This table summarises the lattice parameter b, density of states near the Fermi level and lattice parameter c of 7 crystals of space group Pmn2_1 that contain silicon. Each value comes from an AM05 calculation run in SIESTA 5.4.2.

| crystal | b (Å) | DOS within 0.2 eV of the Fermi level (states/eV per atom) | c (Å) |
|---|---|---|---|
| CoPtSi2 | 5.2571 | 0.232 | 5.87 |
| NiPtSi2 | 5.3466 | 0.251 | 5.77 |
| TiPtSi2 | 5.4540 | 0.353 | 6.24 |
| PdPtSi2 | 5.5463 | 0.230 | 6.01 |
| HfPtSi2 | 5.6878 | 0.289 | 5.23 |
| HfVSi2 | 6.3862 | 0.642 | 5.02 |
| ZrVSi2 | 6.4403 | 0.658 | 5.06 |

Crystals with a higher density of states near the Fermi level generally have a larger lattice parameter b as well, although the trend is not without exceptions. The tendency does not hold for NiPtSi2 and PdPtSi2. The density of states near the Fermi level is 0.251 states/eV per atom for NiPtSi2 and 0.230 states/eV per atom for PdPtSi2, while the lattice parameter b is 5.3466 Å and 5.5463 Å respectively, so the lattice parameter b of NiPtSi2 is smaller. In terms of density of states near the Fermi level, the extremes are ZrVSi2 (0.658 states/eV per atom) and PdPtSi2 (0.230 states/eV per atom).